**A look at density and mean nearest-neighbour distance across crystals that contain germanium**

We calculated density and mean nearest-neighbour distance for 10 crystals that contain germanium with PBE, using VASP, and put the results in the table below. Just to be clear, the mean atomic mass comes from the formula, not from the calculations.

```
crystal      structure  mean atomic mass (u)  density (g/cm³)  mean nearest-neighbour distance (Å)
Si3Ge2            R-3m                 45.90              3.5                                 2.41
MgSi2GeAs4         I-4                 56.60              3.9                                 2.46
Si7Ge3C4           R3m                 33.04              3.9                                 2.01
NaLaAl2Ge2        Pmm2                 60.19              4.2                                 2.74
Ge4Se3S         P4/mmm                 69.94              5.3                                 2.77
TaGe3Sn4          P3m1                109.21              5.9                                 2.65
Ni8Si7Ge            Pm                 46.17              6.2                                 2.30
NbVW2Si4Ge4       Pmma                 76.20              8.6                                 2.63
Ti3W3SiGe2       P-62m                 96.50             10.2                                 2.58
NiPd2IrGe2       P-4m2                101.50             11.3                                 2.45
```

Roughly speaking, crystals with a higher mean atomic mass tend to have a higher density too. It doesn't hold for NaLaAl2Ge2 compared with Ni8Si7Ge. Its mean atomic mass is higher (60.19 u against 46.17 u), yet its density, at 4.2 g/cm³, is lower than that of Ni8Si7Ge, at 6.2 g/cm³. Why is NaLaAl2Ge2 less dense than Ni8Si7Ge when its atoms are heavier? Each atom in NaLaAl2Ge2 occupies 23.9 Å³, compared with 12.4 Å³ in Ni8Si7Ge, and that extra room outweighs the extra mass. NiPd2IrGe2 has the highest density here, 11.3 g/cm³. At the other end is Si3Ge2, with 3.5 g/cm³.

With PBE, calculated volumes tend to be slightly too large, and so the densities are slightly too low.